Crystals that contain tungsten: minimum direct gaps

We calculate the minimum direct gaps of 16 crystals that contain tungsten with LAK, using VASP 6.6.1, and collect the results below. Before these runs, rev-vdW-DF2 relaxes each crystal structure. The formula alone sets the mean atomic mass, so this column is not a calculated result.

| crystal | structure | mean atomic mass (u) | minimum direct gap (eV) |
|---|---|---|---|
| WSiGe2O8 | P3 | 40 | 3.308 |
| WMoO6 | Pmc2_1 | 47 | 2.759 |
| WS2 | P6_3/mmc | 83 | 1.992 |
| W3Se2S4 | Cm | 93 | 1.954 |
| WSe2 | R3m | 114 | 1.803 |
| WMo3S8 | P-6m2 | 61 | 1.648 |
| WS3 | P-42_1m | 70 | 1.458 |
| NbReW2S8 | Pmm2 | 75 | 1.421 |
| WMoTe2S2 | P3m1 | 100 | 1.390 |
| W3MoSe8 | P-6m2 | 107 | 1.349 |
| W3MoSe8 | Pmm2 | 107 | 1.315 |
| WMoSeS3 | R3m | 76 | 1.129 |
| NbReW2Se8 | Pmm2 | 107 | 1.120 |
| WMo3Te8 | Imm2 | 124 | 1.038 |
| NbReW2Te8 | Pmm2 | 139 | 0.722 |
| W2Te2SeS | P3m1 | 122 | 0.257 |

- WSiGe2O8 tops the table in minimum direct gap with 3.308 eV. W2Te2SeS sits at the bottom with 0.257 eV.
- The mean atomic mass and the minimum direct gap mostly move in opposite directions across the table.
- One exception is WSe2 compared with WMoSeS3. Its mean atomic mass is higher (114 u against 76 u), while its minimum direct gap is larger (1.803 eV against 1.129 eV).
- Averaged over the 4 crystals that contain tellurium, the minimum direct gap is 0.852 eV. The other crystals average 1.771 eV.
- Down the group, the minimum direct gap drops steadily: NbReW2S8 1.421 eV, NbReW2Se8 1.120 eV, NbReW2Te8 0.722 eV.